Calculated band gap and formation energy of crystals of space group Cmmm that contain iodine

We calculated the band gap and formation energy for 12 crystals of space group Cmmm that contain iodine and collected the results in the table below. The method was PBEsol, and the program was GPAW 26.7.0. The mean atomic mass in the table was not a result of the calculations. It followed directly from the chemical formula.

| crystal | mean atomic mass (u) | band gap (eV) | formation energy (eV/atom) |
|---|---|---|---|
| Li6ICl5 | 28.82 | 5.378 | −1.761 |
| Li6IBrCl4 | 32.52 | 5.000 | −1.729 |
| Na6ICl5 | 36.84 | 4.478 | −1.752 |
| Cs3I2Br | 122.07 | 3.794 | −1.775 |
| Cs2Pb2IBr5 | 120.66 | 1.404 | −1.375 |
| TlBiI4 | 153.49 | 0.735 | −0.654 |
| Ag6ICl5 | 79.28 | 0.487 | −0.388 |
| TlSbI4 | 138.96 | 0.441 | −0.576 |
| Mg2AlTlI8 | 107.93 | 0.366 | −0.919 |
| TlAsI4 | 131.15 | 0.258 | −0.463 |
| Mg2GaTlI8 | 111.49 | 0.000 | −0.847 |
| CrFeI4 | 102.57 | 0.000 | −0.326 |

- We then looked at a series in which one element moved down its group while the rest stayed the same: TlAsI4 0.258 eV, TlSbI4 0.441 eV, TlBiI4 0.735 eV. Here the band gap rose each time.
- The band gap and the formation energy tended to move in opposite directions. Crystals whose band gap was larger mostly had a formation energy that was lower.
- The trend did not hold for every pair. Ag6ICl5 had the larger band gap (0.487 eV against 0.000 eV), yet its formation energy (−0.388 eV/atom) was higher than that of Mg2GaTlI8 (−0.847 eV/atom).
- Likewise, Li6IBrCl4 had a larger band gap than Cs3I2Br (5.000 eV versus 3.794 eV). Its formation energy, however, was higher: we obtained −1.729 eV/atom for Li6IBrCl4 and −1.775 eV/atom for Cs3I2Br.
- It was also useful to average by group. For the 4 crystals that contain chlorine, the mean band gap came to 3.836 eV, compared with 0.875 eV for the remaining crystals.